## Crystals that contain iron: density and volume per atom

This section reports the density and volume per atom of 12 crystals that contain iron. The values were computed at the PBEsol level using VASP. The mean atomic mass is not a calculated result. It follows directly from the chemical formula.

| crystal | structure | mean atomic mass (u) | density (g/cm³) | volume per atom (Å³) |
|---|---|---|---|---|
| FePt | CsCl type | 125.5 | 15.3 | 13.7 |
| FeGe | P2_13 | 64.2 | 8.9 | 12.0 |
| FeNi | P4/mmm | 57.3 | 8.8 | 10.8 |
| Fe2Ge | P6_3/mmc | 61.4 | 8.7 | 11.7 |
| FeGe2 | I4/mcm | 67.0 | 8.1 | 13.7 |
| FeO | R-3m | 35.9 | 6.2 | 9.6 |
| FeO | rock salt | 35.9 | 6.2 | 9.6 |
| FeI2 | CdI2 type | 103.2 | 5.7 | 30.1 |
| FeS2 | Pa-3 | 40.0 | 5.3 | 12.6 |
| FeS2 | Pnnm | 40.0 | 5.1 | 13.0 |
| NaFeAs | P4/nmm | 51.3 | 5.0 | 17.1 |
| FeB4 | Pnnm | 19.8 | 4.7 | 7.0 |

The volume per atom ranges from 7.0 Å³ for FeB4 to 30.1 Å³ for FeI2. Where the mean atomic mass is higher, the volume per atom is mostly larger too. The tendency does not hold for FeGe and NaFeAs. Of the two, FeGe has the higher mean atomic mass, at 64.2 u compared with 51.3 u. Its volume per atom, however, is smaller: 12.0 Å³ compared with 17.1 Å³.